**Calculated elastic constant C44, elastic constant C33 and volume per atom of crystals of space group R-3m that contain nickel**

Listed here are elastic constant C44, elastic constant C33 and volume per atom for 9 crystals of space group R-3m that contain nickel. The values were obtained from calculations with MACE-MPA-0 in MACE.

| crystal | C44 (GPa) | C33 (GPa) | volume per atom (Å³) |
|---|---|---|---|
| Sc2Ni3S2 | 48 | 120.44 | 15.1 |
| Ni3Ag2 | 31 | 212.20 | 13.8 |
| CoNi4Si10 | 50 | 265.66 | 13.3 |
| Al2Ni3Cu3 | 40 | 280.54 | 11.9 |
| InCo4Ni2Sb | 34 | 288.85 | 12.8 |
| Fe4Ni | 67 | 321.47 | 11.8 |
| TaNiSi4 | 94 | 333.38 | 14.6 |
| Fe3Ni2 | 53 | 337.15 | 11.7 |
| Co2NiRh | 93 | 351.17 | 12.1 |

The elastic constant C44 is highest for TaNiSi4 and lowest for Ni3Ag2, with values of 94 GPa and 31 GPa respectively. Where the elastic constant C44 is higher, the elastic constant C33 is usually higher too. One exception is given by Sc2Ni3S2 and InCo4Ni2Sb, with values of elastic constant C44 of 48 GPa and 34 GPa and values of elastic constant C33 of 120.44 GPa and 288.85 GPa. Here the crystal with the higher elastic constant C44, Sc2Ni3S2, has the lower elastic constant C33.